Listed here are the change in volume per atom and distance to the site's neighbours of 17 point defects in crystals that contain copper. Each value was computed with PBE in Quantum ESPRESSO 7.5.

<table>
<tr><th>crystal</th><th>crystal structure</th><th>defect</th><th>change in volume (%)</th><th>mean distance to neighbours (Å)</th></tr>
<tr><td>CaCuO2</td><td>P4/mmm</td><td>25% Ag</td><td>3.873</td><td>2.094</td></tr>
<tr><td>ZnCuS2</td><td>P-4m2</td><td>25% In</td><td>3.792</td><td>2.473</td></tr>
<tr><td>CuAgHgI4</td><td>P222</td><td>Sb-doped, cell of 28 atoms</td><td>3.220</td><td>2.999</td></tr>
<tr><td>LiCu2P2</td><td>I4/mmm</td><td>25% S</td><td>3.002</td><td>2.419</td></tr>
<tr><td>Ti2CuS4</td><td>spinel</td><td>12.5% Cl</td><td>1.447</td><td>2.582</td></tr>
<tr><td>Al4NiCu2Ru</td><td>Cmmm</td><td>25% Pd</td><td>1.181</td><td>2.758</td></tr>
<tr><td>SrCu2O2</td><td>I4_1/amd</td><td>25% N</td><td>1.105</td><td>1.808</td></tr>
<tr><td>NiCu</td><td>P4/mmm</td><td>Mo-doped, cell of 32 atoms</td><td>0.982</td><td>2.535</td></tr>
<tr><td>GaCuSe2</td><td>I-42d</td><td>Ge-doped, cell of 32 atoms</td><td>0.962</td><td>2.576</td></tr>
<tr><td>NaCuO2</td><td>C2/m</td><td>8.33% F</td><td>0.859</td><td>2.027</td></tr>
<tr><td>AlInCu</td><td>Amm2</td><td>25% Hg</td><td>−0.017</td><td>3.087</td></tr>
<tr><td>AlCu3</td><td>Pmmn</td><td>12.5% Zn</td><td>−0.144</td><td>2.607</td></tr>
<tr><td>LiCuAu</td><td>Imma</td><td>25% Al</td><td>−1.359</td><td>3.083</td></tr>
<tr><td>Cu2Pt</td><td>Immm</td><td>11.1% Ni</td><td>−1.401</td><td>2.609</td></tr>
<tr><td>CuAg2Sn</td><td>Pmm2</td><td>25% As</td><td>−1.638</td><td>2.891</td></tr>
<tr><td>InCu3O2</td><td>P2</td><td>25% N</td><td>−3.659</td><td>1.848</td></tr>
<tr><td>CuSe2</td><td>Pnnm</td><td>25% S</td><td>−4.061</td><td>2.413</td></tr>
</table>

No clear link between distance to the site's neighbours and change in volume per atom appears in these data. The change in volume per atom ranges from −4.061 % for CuSe2 with 25% S to 3.873 % for CaCuO2 with 25% Ag. The distance to the site's neighbours of LiCu2P2 with 25% S (2.419 Å) is close to that of CuSe2 with 25% S (2.413 Å). The change in volume per atom, though, is 3.002 % for LiCu2P2 with 25% S and −4.061 % for CuSe2 with 25% S.